### Table of bulk modulus, longitudinal speed of sound, transverse speed of sound and density of states near the Fermi level for crystals that contain oxygen

For 9 crystals that contain oxygen, the table shows the bulk modulus, longitudinal speed of sound, transverse speed of sound and density of states near the Fermi level. These were obtained from PBEsol calculations in the unnamed plane-wave code.

<table>
<tr><th>crystal</th><th>bulk modulus (GPa)</th><th>longitudinal speed of sound (km/s)</th><th>transverse speed of sound (km/s)</th><th>DOS within 0.2 eV of the Fermi level (states/eV per atom)</th></tr>
<tr><td>K2ZrRuO6 (Fm-3m)</td><td>170.4</td><td>7.9</td><td>4.56</td><td>0.5</td></tr>
<tr><td>NbO2 (I4_1/amd)</td><td>200.4</td><td>7.5</td><td>4.17</td><td>0.2</td></tr>
<tr><td>CuO (wurtzite)</td><td>151.3</td><td>5.5</td><td>1.88</td><td>1.1</td></tr>
<tr><td>Zr4C3O (Cmmm)</td><td>232.7</td><td>8.1</td><td>4.86</td><td>0.2</td></tr>
<tr><td>V4C3O (Cmmm)</td><td>299.9</td><td>9.6</td><td>5.58</td><td>0.5</td></tr>
<tr><td>NbO2 (rutile)</td><td>254.4</td><td>8.1</td><td>4.10</td><td>0.5</td></tr>
<tr><td>ZrCdO3 (cubic perovskite)</td><td>168.9</td><td>6.4</td><td>3.18</td><td>0.2</td></tr>
<tr><td>SrCo2O3 (Cmmm)</td><td>107.6</td><td>5.5</td><td>2.87</td><td>0.9</td></tr>
<tr><td>YWO4 (Cmmm)</td><td>193.1</td><td>6.3</td><td>3.14</td><td>0.4</td></tr>
</table>

The bulk modulus is highest for V4C3O, with 299.9 GPa. It is lowest for SrCo2O3, with 107.6 GPa. The longitudinal speed of sound and the bulk modulus tend to rise together. Where the longitudinal speed of sound is higher, the bulk modulus is mostly higher too. Compare K2ZrRuO6 with NbO2 (I4_1/amd). The longitudinal speed of sound is higher for K2ZrRuO6 (7.9 km/s) than for NbO2 (I4_1/amd) (7.5 km/s). Still, the bulk modulus of K2ZrRuO6 is lower, at 170.4 GPa against 200.4 GPa.